### Lattice thermal conductivity at 300 K and effective hole mass in crystals that contain gallium

We calculated the lattice thermal conductivity at 300 K and effective hole mass of 7 crystals that contain gallium. The method was PBEsol. The program was VASP 6.6.1. The results are collected in the table below.

```
crystal    structure  lattice thermal conductivity at 300 K (W/(m K))  hole mass (mₑ)
ScAl2GaN4       R-3m                                            11.20             0.7
Al2GaBN4         I-4                                            70.67             0.6
GaAlN2         I-42d                                            90.30             0.5
GaAl3As4       I-42m                                            38.81             0.2
Al2Ga3As5       Imm2                                            28.30             0.1
Al3GaSb4       I-42m                                            31.49             0.1
Ga5As4P         Imm2                                            27.58             0.1
```

Now split the table into two groups. 3 crystals contain nitrogen. Their mean effective hole mass is 0.6 mₑ. The remaining crystals have a mean effective hole mass of 0.1 mₑ. The effective hole mass and the lattice thermal conductivity at 300 K do not follow each other in any clear way. Knowing one does not tell you the other in this table.